On the density and volume per atom of crystals of space group Immm

Calculated values of the density and volume per atom are given below for 14 crystals of space group Immm. They were obtained with PET-MAD-S 1.6, using UPET. No calculation enters the mean atomic mass, which is fixed by the formula of each crystal.

```json
[
  {"crystal": "NbMo3", "mean atomic mass (u)": 95.2, "density (g/cm³)": 9.720, "volume per atom (Å³)": 16.262},
  {"crystal": "Ta3B4", "mean atomic mass (u)": 83.7, "density (g/cm³)": 13.501, "volume per atom (Å³)": 10.298},
  {"crystal": "Zr2ZnNiGe2", "mean atomic mass (u)": 75.3, "density (g/cm³)": 7.632, "volume per atom (Å³)": 16.384},
  {"crystal": "TiSn3O8", "mean atomic mass (u)": 44.3, "density (g/cm³)": 6.301, "volume per atom (Å³)": 11.683},
  {"crystal": "Ni2RuSi6", "mean atomic mass (u)": 43.0, "density (g/cm³)": 5.255, "volume per atom (Å³)": 13.586},
  {"crystal": "Zn2Al3", "mean atomic mass (u)": 42.3, "density (g/cm³)": 4.520, "volume per atom (Å³)": 15.556},
  {"crystal": "Ti3Nb2N5", "mean atomic mass (u)": 39.9, "density (g/cm³)": 6.619, "volume per atom (Å³)": 10.021},
  {"crystal": "Co2MoB4", "mean atomic mass (u)": 36.7, "density (g/cm³)": 7.580, "volume per atom (Å³)": 8.044},
  {"crystal": "Sc4InN5", "mean atomic mass (u)": 36.5, "density (g/cm³)": 5.242, "volume per atom (Å³)": 11.552},
  {"crystal": "Al2InN3", "mean atomic mass (u)": 35.1, "density (g/cm³)": 5.982, "volume per atom (Å³)": 9.753},
  {"crystal": "TiV2C3", "mean atomic mass (u)": 31.0, "density (g/cm³)": 5.522, "volume per atom (Å³)": 9.312},
  {"crystal": "Si3GeO8", "mean atomic mass (u)": 23.7, "density (g/cm³)": 4.827, "volume per atom (Å³)": 8.167},
  {"crystal": "Li2TiO3", "mean atomic mass (u)": 18.3, "density (g/cm³)": 3.556, "volume per atom (Å³)": 8.541},
  {"crystal": "Al2BN3", "mean atomic mass (u)": 17.8, "density (g/cm³)": 3.997, "volume per atom (Å³)": 7.394}
]
```

The largest volume per atom in the table is found for Zr2ZnNiGe2 (16.384 Å³), and the smallest volume per atom for Al2BN3 (7.394 Å³). As a rule, though not without exceptions, the crystals with the higher mean atomic masses are also those with the larger volumes per atom. The tendency does not hold for Ta3B4 and Zn2Al3. Here Ta3B4 has the higher mean atomic mass (83.7 u, against 42.3 u for Zn2Al3), but its volume per atom, 10.298 Å³, is smaller than the 15.556 Å³ found for Zn2Al3. Co2MoB4 and TiV2C3 constitute a further case in which the tendency is not obeyed. Despite the higher mean atomic mass of Co2MoB4 (36.7 u, as against 31.0 u), the volume per atom calculated for Co2MoB4, 8.044 Å³, is smaller than the 9.312 Å³ of TiV2C3. A mean volume per atom of 8.579 Å³ is obtained for the 3 crystals that contain boron, as compared with 11.892 Å³ for the others.